Calculated ionisation energy, band gap and electron affinity for sheets that contain tellurium

Below are the ionisation energy, band gap and electron affinity for 9 sheets that contain tellurium. All values were calculated with HSE06 using VASP. The crystal structures were relaxed beforehand with r2SCAN+rVV10, a different method from the one used for these values.

| crystal | form | ionisation energy (eV) | band gap (eV) | electron affinity (eV) |
|---|---|---|---|---|
| SnSb2Te4 | 2 layers | 4.91 | 0.6 | 4.260 |
| SnBiSbTe4 | 2 layers | 5.05 | 0.7 | 4.328 |
| PbSb2Te4 | 2 layers | 5.05 | 0.8 | 4.296 |
| Bi4Sb2Te8S | single layer | 5.50 | 1.1 | 4.366 |
| Ge2TeSe | single layer | 4.47 | 1.3 | 3.205 |
| WTe2 | 3 layers | 4.94 | 1.4 | 3.563 |
| GeBi2Te4 | single layer | 5.49 | 1.4 | 4.094 |
| PbBi2Te4 | single layer | 5.73 | 1.4 | 4.287 |
| Ge4TeSe3 | 2 layers | 4.87 | 1.5 | 3.375 |

A higher ionisation energy mostly goes with a larger electron affinity in this table. Against this tendency, PbBi2Te4 has a higher ionisation energy than SnBiSbTe4 (5.73 eV against 5.05 eV) and still a smaller electron affinity (4.287 eV against 4.328 eV).

Averaged over the 3 crystals that contain germanium, the electron affinity is 3.558 eV, compared with 4.183 eV for the rest. With almost equal ionisation energy, 4.91 eV for SnSb2Te4 and 4.87 eV for Ge4TeSe3, the two crystals still differ clearly in electron affinity, 4.260 eV against 3.375 eV. For the electron affinity, the extremes are Bi4Sb2Te8S at 4.366 eV and Ge2TeSe at 3.205 eV.